## A computational survey of change in volume per atom and maximum gap near the Fermi level in zinc-doped crystals

The change in volume per atom and maximum gap near the Fermi level of 11 zinc-doped crystals were determined by PBE calculations in VASP 6.6.1 and are presented below.

```
crystal    crystal structure                                                                defect  change in volume (%)  max. gap near the Fermi level (eV)
BaAlSiH                 P3m1  Zn-doped, +0.5% biaxial strain in the (0001) plane, cell of 36 atoms                  -0.3                               0.717
GaAlSb2                P-4m2                                            Zn-doped, cell of 32 atoms                  -0.4                               0.326
InHO2                 Pmn2_1                                            Zn-doped, cell of 32 atoms                  -1.7                               1.735
AlGaIn2N4               P3m1                                            Zn-doped, cell of 32 atoms                   0.9                               0.485
K3Au3Sb2                R-3m                                            Zn-doped, cell of 32 atoms                  -0.6                               0.956
AlBO3                   R-3c                                            Zn-doped, cell of 40 atoms                   3.0                               5.247
AlNi2SbO6                 R3                                            Zn-doped, cell of 40 atoms                   1.1                               0.841
HfAl2CdO6              P-3m1                                            Zn-doped, cell of 40 atoms                  -1.7                               1.802
ScAlN2                  R-3m                                            Zn-doped, cell of 32 atoms                   1.3                               0.668
YGa6InN8               P-42m                                            Zn-doped, cell of 32 atoms                   0.3                               1.025
AlGa5As5P                 Pm                                            Zn-doped, cell of 24 atoms                  -0.3                               0.498
```

The change in volume per atom and the maximum gap near the Fermi level do not appear to be correlated in any systematic way for these crystals. The maximum gap near the Fermi level ranges from 0.326 eV for Zn-doped GaAlSb2 to 5.247 eV for Zn-doped AlBO3.